Below are the volume per atom and formation energy of 13 crystals that contain indium. These were computed, not measured. We used r2SCAN+D3(BJ) as run in VASP.

```
crystal,structure,volume per atom (Å³),formation energy (eV/atom)
Ga3InTe4,P3m1,31.7,-0.4091
In4Sb4SeS3,Cm,31.4,-0.4543
GaIn3Te2SeS,P3m1,30.6,-0.5092
AlGa2In5Te3Se5,Pm,30.2,-0.5511
KSrIn3P4,P-43m,29.6,-0.1956
InSbTe2S,R3m,28.6,-0.3374
GaIn3TeSeS2,P3m1,28.2,-0.6328
In8SeS7,R3m,26.9,-0.7315
Ga4In4Se7S,P3m1,26.6,-0.6476
TaInSe4,P-6m2,23.7,-0.5161
Ga2In2AsP3,Pm,23.3,-0.3700
InBPN,P-6m2,17.3,0.2796
Al2In2SbN3,P3m1,16.4,-0.6359
```

We looked for a link between formation energy and volume per atom. The table showed none that was clear. The mean formation energy was −0.0953 eV/atom for the 3 crystals that contain phosphorus. It was −0.5425 eV/atom for all other crystals.